# The formation energy and mean nearest-neighbour distance of crystals of space group C2/m

In this section we turn to 10 crystals of space group C2/m, whose formation energy and mean nearest-neighbour distance were calculated with PBE using CP2K and are set out in the table below. The mean atomic mass in the table is not a result of the calculations but follows directly from the chemical formula.

```
crystal     formation energy (eV/atom)  mean atomic mass (u)  mean nearest-neighbour distance (Å)
Mg4SiSnO8                       -2.351                  26.6                               1.9224
LaAlO3                          -2.855                  42.8                               1.9987
TiMo5N6                         -0.659                  51.0                               2.1553
Rb4PdPtC4                       -0.040                  69.1                               2.1936
Hf4CN3                          -1.721                  96.0                               2.2583
MgZn2Cd2S5                      -0.689                  54.0                               2.5698
WAs2                            -0.036                 111.2                               2.5758
Cd5SeS4                         -0.513                  76.9                               2.7333
Zr2V2WMo                        -0.095                  94.0                               2.7919
K2LaLuTe4                       -1.428                 112.8                               3.2248
```

The mean nearest-neighbour distance broadly follows the mean atomic mass, so that crystals whose mean atomic mass is higher tend to have a mean nearest-neighbour distance that is larger too. The tendency does not hold everywhere. Compared with Cd5SeS4, Hf4CN3 has the higher mean atomic mass (96.0 u against 76.9 u) but a mean nearest-neighbour distance that is smaller, 2.2583 Å against 2.7333 Å. The tendency is broken as well by WAs2 and Zr2V2WMo. Of the two, WAs2 has the higher mean atomic mass (111.2 u against 94.0 u), whereas its mean nearest-neighbour distance is smaller: 2.5758 Å for WAs2 and 2.7919 Å for Zr2V2WMo. Of the crystals listed, K2LaLuTe4 has the largest mean nearest-neighbour distance, 3.2248 Å, and Mg4SiSnO8 the smallest, at 1.9224 Å.